6 point defects in crystals that contain tellurium. Columns: maximum atomic spin moment and maximum gap near the Fermi level. Values calculated with HSE06, run in VASP 6.6.1. Input structures: relaxed with LDA.

| crystal | crystal structure | defect | max. spin moment of an atom (μB) | max. gap near the Fermi level (eV) |
|---|---|---|---|---|
| Cd2TeSe | P3m1 | Bi-doped, cell of 36 atoms | 0.26 | 0.24 |
| Sb2TeSe2 | – | 12.5% Si, sheet | 0.17 | 0.32 |
| Al2CdTe4 | I-4 | Sb-doped, cell of 35 atoms | 0.22 | 0.87 |
| TaAu3Te2S2 | Cmm2 | Br-doped, −0.8% biaxial strain in the (010) plane, cell of 32 atoms | 0.18 | 1.15 |
| BaTe | rock salt | Ba vacancy, cell of 31 atoms | 0.12 | 1.95 |
| Mg3MnTe4 | P-4m2 | H interstitial, cell of 33 atoms | 4.35 | 2.20 |

Maximum atomic spin moment versus maximum gap near the Fermi level: no discernible pattern. The largest maximum atomic spin moment belongs to the H interstitial in Mg3MnTe4 (4.35 μB) and the smallest to the Ba vacancy in BaTe (0.12 μB).